**Calculated gap between filled and empty levels, substitution energy and maximum atomic spin moment of bromine-doped crystals**

All gap between filled and empty levels, substitution energy and maximum atomic spin moment values for the 10 bromine-doped crystals below were calculated in VASP at the PBEsol level.

```json
[
  {"crystal": "MgSe2", "crystal structure": "Pa-3", "defect": "Br-doped, cell of 24 atoms", "gap between filled and empty levels (eV)": 0.431, "substitution energy (eV)": 0.0, "max. spin moment of an atom (μB)": 0.399},
  {"crystal": "ZnSe2", "crystal structure": "Pa-3", "defect": "Br-doped, cell of 24 atoms", "gap between filled and empty levels (eV)": 0.025, "substitution energy (eV)": 0.2, "max. spin moment of an atom (μB)": 0.366},
  {"crystal": "Sr2CrClO4", "crystal structure": "Pbcm", "defect": "Br-doped, cell of 32 atoms", "gap between filled and empty levels (eV)": 0.000, "substitution energy (eV)": 0.4, "max. spin moment of an atom (μB)": 0.871},
  {"crystal": "CdS2", "crystal structure": "Pa-3", "defect": "Br-doped, cell of 24 atoms", "gap between filled and empty levels (eV)": 0.082, "substitution energy (eV)": 0.4, "max. spin moment of an atom (μB)": 0.376},
  {"crystal": "Ag5PS4Cl2", "crystal structure": "Amm2", "defect": "Br-doped, cell of 36 atoms", "gap between filled and empty levels (eV)": 0.126, "substitution energy (eV)": 0.7, "max. spin moment of an atom (μB)": 0.188},
  {"crystal": "LiGaSe2", "crystal structure": "Pna2_1", "defect": "Br-doped, cell of 32 atoms", "gap between filled and empty levels (eV)": 0.024, "substitution energy (eV)": 0.8, "max. spin moment of an atom (μB)": 0.243},
  {"crystal": "LiTaO3", "crystal structure": "Cmcm", "defect": "Br-doped, cell of 30 atoms", "gap between filled and empty levels (eV)": 0.565, "substitution energy (eV)": 3.9, "max. spin moment of an atom (μB)": 0.302},
  {"crystal": "HfNb3O6", "crystal structure": "R-3", "defect": "Br-doped, cell of 40 atoms", "gap between filled and empty levels (eV)": 0.000, "substitution energy (eV)": 4.9, "max. spin moment of an atom (μB)": 0.255},
  {"crystal": "SiO2", "crystal structure": "P6_322", "defect": "Br-doped, cell of 36 atoms", "gap between filled and empty levels (eV)": 0.650, "substitution energy (eV)": 5.5, "max. spin moment of an atom (μB)": 0.171},
  {"crystal": "Li3PO4", "crystal structure": "Pmn2_1", "defect": "Br-doped, cell of 32 atoms", "gap between filled and empty levels (eV)": 0.599, "substitution energy (eV)": 6.2, "max. spin moment of an atom (μB)": 0.260}
]
```

Of all the crystals in the table, Br-doped Sr2CrClO4 shows the largest maximum atomic spin moment (0.871 μB) and Br-doped SiO2 the smallest (0.171 μB). There is a general tendency for the substitution energy to be lower in crystals whose maximum atomic spin moment is larger. This is not without exceptions. Br-doped Li3PO4, whose maximum atomic spin moment of 0.260 μB is larger than that of Br-doped Ag5PS4Cl2 (0.188 μB), has a substitution energy of 6.2 eV, which is higher than the 0.7 eV of Br-doped Ag5PS4Cl2.

Defect energies are for neutral defects, with the atoms added or removed exchanged with the pure elements.